# Numerical results for crystals with the rutile structure: lattice parameter c, effective hole mass, shear modulus and Poisson's ratio

The following table holds the lattice parameter c, effective hole mass, shear modulus and Poisson's ratio of 6 crystals with the rutile structure. The values come from calculations in VASP with PBE.

```
crystal   c (Å)  hole mass (mₑ)  shear modulus (GPa)  Poisson's ratio
SiO2     2.6935             1.3                201.6            0.201
GeO2     2.9080             1.3                122.2            0.248
SnO2     3.2427             1.5                 84.0            0.289
HfO2     3.2237             2.0                103.7            0.289
TiO2     2.9676             3.3                109.1            0.276
CoF2     3.2361             4.0                 32.9            0.356
```

In most cases, a higher Poisson's ratio goes with a larger effective hole mass. SnO2 and TiO2 depart from this tendency. The Poisson's ratio of SnO2 is higher (0.289 against 0.276), but its effective hole mass is smaller (1.5 mₑ against 3.3 mₑ).